Defect formation energy and maximum gap near the Fermi level of point defects in crystals that contain bismuth

For 11 point defects in crystals that contain bismuth, the defect formation energy and maximum gap near the Fermi level below were calculated with PBEsol in Quantum ESPRESSO 7.5.

| crystal | crystal structure | defect | defect formation energy (eV) | max. gap near the Fermi level (eV) |
|---|---|---|---|---|
| CaMg2Bi2 | P-3m1 | Bi-on-Mg antisite, cell of 30 atoms | 1.943 | 0.20 |
| Bi2Sb2Te3Se3 | – | Se-on-Sb antisite (3-fold site), sheet, cell of 20 atoms | 1.255 | 0.34 |
| KLiBi2O6 | R3 | Bi interstitial, cell of 31 atoms | −2.554 | 0.43 |
| BiSbTe3 | – | Bi-on-Sb antisite, sheet, cell of 20 atoms | −0.234 | 0.86 |
| SrBi2O6 | P-31m | Bi interstitial, cell of 28 atoms | −0.660 | 0.87 |
| In3BiO6 | R3 | In vacancy (site 3 of 3), cell of 29 atoms | 5.283 | 1.00 |
| BiSeCl | Pnma | Se vacancy, cell of 23 atoms | 1.390 | 1.46 |
| BiVO4 | I4_1/a | O vacancy, cell of 23 atoms | 4.272 | 1.85 |
| Bi2SO2 | P-3m1 | Bi vacancy, cell of 29 atoms | 4.832 | 1.91 |
| CdBiClO2 | – | Cd vacancy, sheet, cell of 19 atoms | 4.119 | 2.28 |
| ScAl2BiO6 | R3 | Bi vacancy, cell of 39 atoms | 5.297 | 3.54 |

Crystals with a larger maximum gap near the Fermi level mostly have a higher defect formation energy. One exception: the Bi interstitial in SrBi2O6 has a larger maximum gap near the Fermi level than the Bi-on-Mg antisite in CaMg2Bi2 (0.87 eV against 0.20 eV), while its defect formation energy is lower (−0.660 eV against 1.943 eV). The defect formation energy is highest for the Bi vacancy in ScAl2BiO6 (5.297 eV) and lowest for the Bi interstitial in KLiBi2O6 (−2.554 eV).